**Bulk modulus and formation energy of crystals that contain nickel**

The table below covers 9 crystals that contain nickel. The bulk modulus and formation energy in it were calculated with PBE, using VASP.

```
crystal    structure  bulk modulus (GPa)  formation energy (eV/atom)
AlNi          P4/mmm              159.48                       -0.66
Al3NiRu         I4mm              158.62                       -0.61
FeNiSi2         P2_1              207.80                       -0.53
NiRuSiGe        P2_1              176.64                       -0.42
NiRuSi4       P4/mmm              156.44                       -0.35
Al3Ni     Cu3Au type              111.58                       -0.22
Fe4Co3Ni       Im-3m              190.22                       -0.02
CoNiPd          I4mm              185.88                        0.03
NiAu7          Fm-3m              144.14                        0.05
```

Among these crystals, FeNiSi2 has the highest bulk modulus, 207.80 GPa, while Al3Ni has the lowest, 111.58 GPa. For formation energy and bulk modulus, there's no clear pattern across the table.